### Table of maximum shift of a host atom and defect formation energy for tin vacancies in crystals that contain tin

The table lists the maximum shift of a host atom and defect formation energy of 9 tin vacancies in crystals that contain tin, calculated with SevenNet-0+D3(BJ) in SevenNet.

| crystal | crystal structure | defect | max. shift of a host atom (Å) | defect formation energy (eV) |
|---|---|---|---|---|
| ZnSnO3 | R32 | Sn vacancy, cell of 39 atoms | 0.3 | 9.89 |
| Si2GeSn3N8 | C2 | Sn vacancy (site 2 of 2), cell of 27 atoms | 0.3 | 7.63 |
| SnSeS | P6_3mc | Sn vacancy, cell of 23 atoms | 1.1 | 2.65 |
| GeSn3O8 | Cmmm | Sn vacancy (site 2 of 2), cell of 23 atoms | 0.1 | 11.86 |
| SiSn7 | P-43m | Sn vacancy (next to 1 Si and 3 Sn), cell of 31 atoms | 0.5 | 0.90 |
| SiGeSn2O8 | Cmm2 | Sn vacancy (site 1 of 2), cell of 23 atoms | 0.1 | 10.95 |
| TiSnS4 | P-3m1 | Sn vacancy, cell of 23 atoms | 1.7 | 3.34 |
| SnS2 | P6_3mc | Sn vacancy, cell of 23 atoms | 1.1 | 3.27 |
| SnSe2 | CdI2 type | Sn vacancy, cell of 26 atoms | 1.0 | 2.50 |

The maximum shift of a host atom mostly falls as the defect formation energy rises, being smaller in crystals whose defect formation energy is higher. The Sn vacancy in TiSnS4 is an exception: its defect formation energy is higher than that of the Sn vacancy in SiSn7 (3.34 eV against 0.90 eV), yet its maximum shift of a host atom is larger (1.7 Å against 0.5 Å). Of the crystals, 3 contain oxygen. Their mean defect formation energy is 10.90 eV, against 3.38 eV for the rest.

All defects are neutral. Their energies are for atoms exchanged with the pure elements.